**Properties of films with (010) faces: electron affinity, ionisation energy and band gap**

Listed here are 11 films with (010) faces together with their electron affinity, ionisation energy and band gap. All values were obtained from LDA calculations carried out in CP2K 2026.2. Before these calculations, all structures had been relaxed using PBE.

| crystal | crystal structure | film | electron affinity (eV) | ionisation energy (eV) | band gap (eV) |
|---|---|---|---|---|---|
| MgZnO2(010) | C2/m | 7.6 Å | 4.5 | 5.11 | 0.61 |
| AlGa5As6(010) | Cm | 18.3 Å | 4.4 | 5.03 | 0.67 |
| Ge5Te3SeS(010) | Cm | 6.2 Å | 4.4 | 5.18 | 0.76 |
| BiSb3Te4Se2(010) | Cm | 8.4 Å | 4.4 | 5.27 | 0.89 |
| AlGa2P3(010) | Imm2 | 17.5 Å | 4.6 | 5.61 | 1.02 |
| TiSiO4(010) | Cmmm | 6.4 Å | 6.9 | 8.22 | 1.28 |
| TiSnPb2O6(010) | Amm2 | 4.0 Å | 4.2 | 5.50 | 1.30 |
| LaInCu2O4(010) | C2/m | 3.6 Å | 3.8 | 5.44 | 1.60 |
| Na2S(010) | Pnma | 8.6 Å | 2.5 | 4.19 | 1.70 |
| ZrTiPb2O6(010) | Amm2 | 8.0 Å | 3.0 | 5.45 | 2.41 |
| ScAl3N4(010) | Cm | 8.1 Å | 2.7 | 5.16 | 2.46 |

At 6.9 eV, TiSiO4(010) has the largest electron affinity in the table, and Na2S(010), at 2.5 eV, has the smallest. Crystals with a larger electron affinity generally have a smaller band gap. Compared with AlGa5As6(010), TiSiO4(010) has a larger electron affinity (6.9 eV versus 4.4 eV) but a larger band gap (1.28 eV versus 0.67 eV), contrary to the general pattern.